### Worked example with films that contain magnesium: electron affinity, minimum direct gap and mean nearest-neighbour distance

The table below lists the electron affinity, minimum direct gap and mean nearest-neighbour distance of 12 films that contain magnesium, all calculated with PBEsol in the unnamed code.

```
crystal           crystal structure    film  electron affinity (eV)  minimum direct gap (eV)  mean nearest-neighbour distance (Å)
Mg5Se2S3(010)                    Cm   6.1 Å                   3.185                     2.79                               2.4154
Mg4ZnO5(010)                   Immm   6.3 Å                   2.253                     2.68                               2.0973
MgO(110)                  rock salt  11.9 Å                   2.529                     2.15                               2.0523
MgZnTe2(110)                  I-42d  15.5 Å                   3.474                     2.02                               2.6453
MgTe(10-10)               NiAs type   7.2 Å                   4.085                     1.95                               2.9039
MgZnHgTe3(100)                 Imm2   4.5 Å                   3.559                     1.73                               2.6551
MgGeN2(100)                  Pna2_1   5.5 Å                   3.429                     1.63                               1.8269
MgNiO3(0001)                    R-3   9.0 Å                   6.229                     1.27                               1.8818
Mg2SbN3(110)                 Cmc2_1  10.2 Å                   4.352                     1.15                               1.9864
Mg6Se5S(010)                   C2/m  17.2 Å                   3.805                     1.14                               2.6247
MgZn2Hg2Te5(100)              I-4m2   6.7 Å                   4.011                     0.93                               2.6751
MgAg2GeTe4(100)               I-42m   9.5 Å                   4.798                     0.55                               2.6215
```

One trend stands out: when the minimum direct gap is larger, the electron affinity is in most cases smaller. Looking closely, MgNiO3(0001) and MgZn2Hg2Te5(100) do not fit the pattern. The minimum direct gap is 1.27 eV for MgNiO3(0001) and 0.93 eV for MgZn2Hg2Te5(100), while the electron affinity is 6.229 eV for MgNiO3(0001) and 4.011 eV for MgZn2Hg2Te5(100), so the electron affinity of MgNiO3(0001) is larger. A quick scan shows that the minimum direct gap ranges from 0.55 eV for MgAg2GeTe4(100) up to 2.79 eV for Mg5Se2S3(010).